# Lattice parameter a, Poisson's ratio and elastic constant C12 of crystals of space group P4mm that contain rhodium

For 9 crystals of space group P4mm that contain rhodium, the table gives lattice parameter a, Poisson's ratio and elastic constant C12 as calculated with PBEsol in the unnamed plane-wave code.

| crystal | a (Å) | Poisson's ratio | C12 (GPa) |
|---|---|---|---|
| TiCo3Rh3Mo | 3.6865 | 0.26 | 199.17 |
| Ti2CuRh | 3.1116 | 0.33 | 151.88 |
| TiAlCoRh | 3.0015 | 0.34 | 190.87 |
| NbGaRhRu | 3.0011 | 0.35 | 171.01 |
| TiAlNiRh | 2.9551 | 0.35 | 137.12 |
| Al3CoNiRh | 2.9096 | 0.28 | 142.35 |
| TiTaAlRh | 2.8412 | 0.28 | 79.41 |
| NbAlCoRh | 2.8252 | 0.30 | 131.42 |
| Cu2PtRh | 2.6934 | 0.33 | 149.07 |

TiCo3Rh3Mo has the largest lattice parameter a, 3.6865 Å, and Cu2PtRh the smallest, 2.6934 Å. Elastic constant C12 and lattice parameter a tend to rise together, with a higher elastic constant C12 mostly paired with a larger lattice parameter a. One exception is Cu2PtRh. Its elastic constant C12 is higher than that of TiAlNiRh, 149.07 GPa against 137.12 GPa, but its lattice parameter a is smaller, 2.6934 Å against 2.9551 Å.